Below, 16 elemental crystals are listed together with their density and volume per atom. All values were computed in LAMMPS 22 Jul 2025 with Tersoff.

| crystal | density (g/cm³) | volume per atom (Å³) |
|---|---|---|
| Ge (P6_3/mmc) | 5.3 | 22.627 |
| Si (diamond) | 2.3 | 20.035 |
| C (P6_3/mmc) | 3.5 | 5.667 |
| Si (I4/mmm) | 2.2 | 21.288 |
| Ge (P4_32_12) | 5.5 | 21.782 |
| Si (R-3) | 2.6 | 18.193 |
| Ge (R-3) | 5.8 | 20.924 |
| Ge (Ia-3) | 5.7 | 20.981 |
| Si (C2/m) | 2.2 | 21.069 |
| Ge (P4_2/mnm) | 4.6 | 26.280 |
| Si (P4_32_12) | 2.4 | 19.134 |
| Si (Cmcm) | 2.1 | 21.983 |
| C (Ia-3) | 3.7 | 5.428 |
| C (P4_32_12) | 3.5 | 5.748 |
| Si (P6_3/mmc) | 2.3 | 20.036 |
| Si (Ia-3) | 2.5 | 18.332 |

Within this set, the volume per atom gives no useful indication of the density. The relation used here is that density is mean atomic mass divided by volume per atom. The factor 1.6605 converts from u/Å³ to g/cm³.